## Crystals of three elements: density, volume per atom and density of states near the Fermi level

The table lists the density, volume per atom and density of states near the Fermi level of 10 crystals of three elements, calculated with AM05 in VASP 6.6.1. Unlike the other columns, the mean atomic mass follows directly from the formula.

| crystal | structure | density (g/cm³) | volume per atom (Å³) | mean atomic mass (u) | DOS within 0.2 eV of the Fermi level (states/eV per atom) |
|---|---|---|---|---|---|
| SrTaO3 | cubic perovskite | 8.064 | 13.0 | 63 | 0.2 |
| SrNbO3 | cubic perovskite | 5.837 | 13.0 | 46 | 0.2 |
| Ga2TeS | P4/mmm | 5.839 | 21.3 | 75 | 0.3 |
| Hf2NbN3 | P-3m1 | 12.282 | 11.1 | 82 | 0.3 |
| AlCuSn | I4mm | 6.599 | 17.5 | 70 | 0.4 |
| GaSb3N4 | P-43m | 6.221 | 16.4 | 61 | 0.5 |
| TiNbCl6 | Fm-3m | 2.669 | 27.5 | 44 | 0.6 |
| TaPt4Ge | P-6m2 | 18.388 | 15.6 | 172 | 0.7 |
| GaFe2Co | F-43m | 8.946 | 11.2 | 60 | 0.8 |
| ZrAlGa2 | Heusler | 6.099 | 17.5 | 64 | 0.9 |

In this set, the density is highest for TaPt4Ge (18.388 g/cm³) and lowest for TiNbCl6 (2.669 g/cm³). On the whole, entries whose density is higher show a smaller volume per atom. Compare AlCuSn and SrNbO3: AlCuSn has the higher density, 6.599 g/cm³ against 5.837 g/cm³, yet its volume per atom of 17.5 Å³ is larger than the 13.0 Å³ found for SrNbO3. For AlCuSn the larger volume per atom is outweighed by heavier atoms, 70 u on average against 46 u for SrNbO3, so AlCuSn ends up the denser of the two. With almost equal densities, 5.837 g/cm³ for SrNbO3 and 5.839 g/cm³ for Ga2TeS, the two still differ clearly in volume per atom: 13.0 Å³ against 21.3 Å³.